Here we look at 11 crystals that contain bismuth. The table shows their formation energy and band gap. We calculated these values with PBE+D3(BJ), using VASP.

```
crystal,structure,formation energy (eV/atom),band gap (eV)
TaBiBr8,P2/m,-0.98,0.6
Sc2Bi2Te3S3,Cm,-0.92,0.8
Bi3SbTe3S3,Pm,-0.32,0.4
Bi4Sb4Te5Se6S,Pm,-0.29,0.3
Bi3SbTe3S3,Cm,-0.27,0.6
BiSbTe2Se,P2/m,-0.25,0.0
Bi2Te3,R-3m,-0.23,0.3
Bi7AsS4,P3m1,-0.20,0.0
Bi2Sb2Te5Se,P2/m,-0.20,0.0
ZnHgBiI,P3m1,-0.10,0.0
AuBiSbCl,P3m1,0.01,0.0
```

The formation energy is highest for AuBiSbCl. Its value is 0.01 eV/atom. The formation energy is lowest for TaBiBr8. Its value is -0.98 eV/atom. Now compare the band gap with the formation energy. Crystals with a larger band gap mostly have a lower formation energy. This is a tendency, not a strict rule. Here is one exception. The band gap of Bi3SbTe3S3 (Cm) is 0.6 eV, and that of Bi3SbTe3S3 (Pm) is 0.4 eV. So Bi3SbTe3S3 (Cm) has the larger band gap. But the formation energy of Bi3SbTe3S3 (Cm) is higher: -0.27 eV/atom, compared with -0.32 eV/atom for Bi3SbTe3S3 (Pm). A measured band gap is usually larger than one calculated with PBE+D3(BJ).